The table reports formation energy, density and mean nearest-neighbour distance for 11 crystals that contain tantalum. These values were not measured but calculated, with revTPSS in VASP. The column of mean atomic masses is given by the formula of each crystal rather than by the calculations.

| crystal | structure | formation energy (eV/atom) | mean atomic mass (u) | density (g/cm³) | mean nearest-neighbour distance (Å) |
|---|---|---|---|---|---|
| Ta3Pd2 | I4/mmm | -0.2913 | 151.14 | 15.259 | 2.7369 |
| TaWN2 | P-6m2 | -0.6233 | 98.20 | 15.515 | 2.2073 |
| TaMn2 | P6_3/mmc | -0.2297 | 96.94 | 12.704 | 2.4757 |
| Zr3Ta2Si3 | P6_3/mcm | -0.8790 | 89.98 | 8.518 | 2.6979 |
| TaCo6W | Fm-3m | -0.1418 | 89.80 | 13.138 | 2.5225 |
| TaNbN2 | P-6m2 | -1.2270 | 75.47 | 11.590 | 2.2257 |
| TaNbC2 | P4/mmm | -0.7254 | 74.47 | 11.148 | 2.2270 |
| Ba2Ta2O7 | Fd-3m | -2.8691 | 68.05 | 7.623 | 2.1208 |
| TiTaCN | R3m | -1.2013 | 63.71 | 10.191 | 2.1598 |
| TaWSi2C4 | P3m1 | 0.1028 | 58.63 | 8.227 | 1.9429 |
| TaNbSi2C4 | P3m1 | -0.0010 | 47.26 | 6.400 | 1.9610 |

Values of the mean nearest-neighbour distance range from 1.9429 Å for TaWSi2C4 to 2.7369 Å for Ta3Pd2. A broad positive relation between mean nearest-neighbour distance and mean atomic mass is seen: the crystals with a larger mean nearest-neighbour distance mostly show a higher mean atomic mass. The tendency does not hold for TaCo6W and TaWN2. With a mean nearest-neighbour distance of 2.5225 Å, TaCo6W exceeds TaWN2 (2.2073 Å), but its mean atomic mass, 89.80 u, is lower than that of TaWN2, 98.20 u.